Here we list mean nearest-neighbour distance, band gap and density for 18 crystals that contain cadmium. The calculations used PBEsol and were run in the unnamed code. Unlike the other values, the mean atomic mass does not come from the calculations. It is fixed by the formula.

```
crystal	structure	mean nearest-neighbour distance (Å)	band gap (eV)	density (g/cm³)	mean atomic mass (u)
MgCdTe2	Cm	2.791	1.5	4.82	98
Cd4HgTe4Se	R3m	2.756	0.0	6.24	124
Cd2SeS	R-3m	2.747	0.0	6.66	84
ZnCd3Pb2Se6	P4/mmm	2.743	0.0	7.50	108
CaZn5CdPt5	P3m1	2.645	0.0	11.73	121
TiCdNi	P-62m	2.641	0.0	8.13	73
YTiCdSi2	P3m1	2.629	0.0	4.91	61
CdCu2SiTe4	Aem2	2.555	0.0	5.87	97
ZnCd2TeS2	Cm	2.480	0.7	5.22	80
CdCoTeSe	Cm	2.428	0.0	6.15	94
GaCdAsS	R3m	2.411	0.5	5.09	72
Zn2CdHgS4	R3m	2.388	0.6	5.39	72
Cd2SeO	P-4m2	2.368	0.0	6.35	80
MgZnCd2O4	Pmmm	2.252	0.0	6.83	47
Zn3CdO4	P4/mmm	2.089	0.0	7.27	47
Ta2ZnCdO7	Imma	2.018	1.8	7.99	59
ZrCd2SiO6	Fm-3m	1.981	0.0	6.61	44
MnAlCdAgO4	I-4	1.929	0.0	5.69	46
```

The largest mean nearest-neighbour distance belongs to MgCdTe2 (2.791 Å). The smallest mean nearest-neighbour distance belongs to MnAlCdAgO4 (1.929 Å). Sorting by mean nearest-neighbour distance roughly sorts by mean atomic mass too. Crystals with a larger mean nearest-neighbour distance mostly have a higher mean atomic mass. The trend does not hold for YTiCdSi2 and Cd2SeO. Mean nearest-neighbour distance: 2.629 Å for YTiCdSi2, 2.368 Å for Cd2SeO. Mean atomic mass: 61 u for YTiCdSi2, 80 u for Cd2SeO. So YTiCdSi2 has the larger mean nearest-neighbour distance, but its mean atomic mass is lower. TiCdNi and CdCoTeSe are another exception. TiCdNi has the larger mean nearest-neighbour distance (2.641 Å against 2.428 Å), but its mean atomic mass is lower: 73 u against 94 u.

Band gaps from PBEsol are usually smaller than measured ones.